The table below lists the effective hole mass and refractive index of 12 crystals that contain silicon, calculated with r2SCAN in the unnamed plane-wave code.

| crystal | hole mass (mₑ) | long-wavelength refractive index |
|---|---|---|
| SiO2 (P4_12_12) | 1.9 | 1.483 |
| TiSi2O6 (C2) | 2.8 | 1.664 |
| Si3SnO8 (C2/m) | 1.3 | 1.870 |
| Hf2SiGeO8 (I-4m2) | 2.7 | 1.959 |
| TiSi3O8 (C2/m) | 1.5 | 2.049 |
| Ba2SiGeN4 (I-4) | 1.0 | 2.380 |
| SiC (R3m) | 0.6 | 2.571 |
| Si7GeC8 (P3m1) | 0.6 | 2.594 |
| Y2Si2Se7 (C2/m) | 0.6 | 2.630 |
| Si7PbC8 (Pm) | 0.6 | 2.723 |
| GaAuSiSe4 (I-4) | 1.3 | 2.812 |
| ZnSiP2 (I-42d) | 0.3 | 3.080 |

The largest effective hole mass in the table belongs to TiSi2O6, at 2.8 mₑ, while the smallest is that of ZnSiP2, at 0.3 mₑ. The refractive index and the effective hole mass tend to move in opposite directions: crystals with a higher refractive index mostly show a smaller effective hole mass. The tendency does not hold for GaAuSiSe4 and SiC. The refractive index is 2.812 for GaAuSiSe4 and 2.571 for SiC, but the effective hole mass of GaAuSiSe4, 1.3 mₑ, is larger than the 0.6 mₑ of SiC. A mean effective hole mass of 2.0 mₑ is found for the 5 crystals that contain oxygen, compared with 0.7 mₑ for the rest of the table. Whether each of these crystals can actually be prepared is not determined by calculations of this type, and several exist only on paper.